### Crystals that contain aluminium, shear modulus, Poisson's ratio, density and mean nearest-neighbour distance

For each of 13 crystals that contain aluminium, the shear modulus, Poisson's ratio, density and mean nearest-neighbour distance were calculated with SevenNet-0+D3(BJ), using SevenNet, and are entered in the table.

\begin{tabular}{lrrrrr}
\hline
crystal & structure & shear modulus (GPa) & Poisson's ratio & density (g/cm³) & mean nearest-neighbour distance (Å) \\
\hline
Al2In4AsPN4 & Cm & 25.6 & 0.37 & 5.405 & 2.0886 \\
Al2GaB3N6 & Cm & 112.3 & 0.31 & 4.046 & 1.6613 \\
AlGaInN3 & Cc & 82.9 & 0.30 & 5.699 & 1.9467 \\
YAlO3 & Imma & 89.6 & 0.30 & 5.329 & 1.9640 \\
NbAlPb2O6 & Pmm2 & 67.1 & 0.29 & 8.336 & 2.0279 \\
YScAlN3 & P3m1 & 95.6 & 0.31 & 4.953 & 2.2103 \\
Al2Ga3InN6 & P31m & 89.9 & 0.29 & 5.469 & 1.9322 \\
Al4GaSb2P3 & R3m & 22.2 & 0.35 & 3.678 & 2.4225 \\
AlGaSe3 & Cm & 19.0 & 0.35 & 5.001 & 2.4433 \\
Sc4AlN5 & C2/m & 118.0 & 0.28 & 4.331 & 2.1647 \\
Al2Ga2SbAs3 & R3m & 22.6 & 0.33 & 4.617 & 2.4657 \\
YAlO3 & cubic perovskite & 115.0 & 0.26 & 5.413 & 1.9983 \\
AlGaInP3 & Cm & 29.5 & 0.34 & 3.865 & 2.3851 \\
\hline
\end{tabular}

Of all entries, Al2In4AsPN4 shows the highest Poisson's ratio (0.37) and YAlO3 (cubic perovskite) the lowest (0.26). In crystals whose shear modulus is higher, the Poisson's ratio is mostly lower. Al2GaB3N6 goes against this: its shear modulus is higher than that of NbAlPb2O6 (112.3 GPa against 67.1 GPa), yet its Poisson's ratio of 0.31 is higher than the 0.29 of NbAlPb2O6. The 3 crystals that contain phosphorus have a mean Poisson's ratio of 0.35, the others one of 0.30.